We ran PBE+D3(BJ) in VASP 6.6.1 on 12 point defects in crystals that contain indium. What came out is the outward shift of the neighbours and maximum shift of a host atom you see in the table.

\begin{tabular}{lrrrr}
\hline
crystal & crystal structure & defect & mean outward shift of neighbours (Å) & max. shift of a host atom (Å) \\
\hline
GaIn3Se2S2 & P3m1 & S vacancy (next to 3 In), cell of 31 atoms & -0.239 & 0.240 \\
GaIn3Se4 & P3m1 & Ga vacancy, cell of 31 atoms & -0.531 & 1.171 \\
GaIn5Te2Se4 & P3m1 & Se-on-Te antisite (site 2 of 2), cell of 36 atoms & -0.086 & 0.086 \\
In4TeSeS2 & P3m1 & In-on-Se antisite, cell of 32 atoms & -0.059 & 0.178 \\
InTe & P6\_3/mmc & Te-on-In antisite, cell of 32 atoms & 0.323 & 1.742 \\
Ga2In2Se3S & P3m1 & Ga-on-In antisite (next to 1 Ga and 3 S), cell of 32 atoms & -0.152 & 0.165 \\
In3Te4 & R-3m & Te vacancy (6-fold site), cell of 27 atoms & 0.100 & 0.238 \\
Ga3InSe3S & P3m1 & Se vacancy (site 1 of 3), cell of 31 atoms & -0.265 & 0.274 \\
GaIn3Se3S & P3m1 & S-on-Se antisite (site 1 of 3), cell of 32 atoms & -0.029 & 0.030 \\
Ga3InSe2S2 & P3m1 & S-on-Se antisite (site 2 of 2), cell of 32 atoms & -0.036 & 0.036 \\
LiInO2 & P4/nmm & Li-on-In antisite, +1.5\% biaxial strain in the (001) plane, cell of 32 atoms & -0.020 & 0.131 \\
InBi2SbTe6 & R3m & Te-on-Bi antisite (site 1 of 2), cell of 30 atoms & -0.045 & 0.083 \\
\hline
\end{tabular}

What about the maximum shift of a host atom and the outward shift of the neighbours? In this table I don't see a clear link between them.